Below, the band gaps of 10 crystals of space group P6_3mc are shown. These values were obtained from PBE+D3 calculations in GPAW. The crystal structures were relaxed beforehand with PBEsol. This is a different method. Unlike the other columns, the mean atomic mass is taken from the formula. No calculation is needed for it.

```
crystal  mean atomic mass (u)  band gap (eV)
Ga3As2P                 65.00            0.8
MgTe                    75.95            2.3
LiCuSb                  64.08            0.0
AlGa2P3                 43.23            1.5
LiZnSb                  64.69            0.4
CeAgSn                 122.23            0.0
CeCuSn                 107.46            0.0
CeHgSn                 153.14            0.0
AlGa2N3                 34.74            2.6
CeAuSn                 151.93            0.0
```

The crystals that contain cerium number 4. A mean band gap of 0.0 eV is found for them, against 1.3 eV for the rest. When the crystals are compared, a larger band gap is usually matched by a lower mean atomic mass. MgTe is an exception. Its band gap is larger than that of LiCuSb (2.3 eV against 0.0 eV). Yet its mean atomic mass, 75.95 u, is higher than that of LiCuSb, 64.08 u.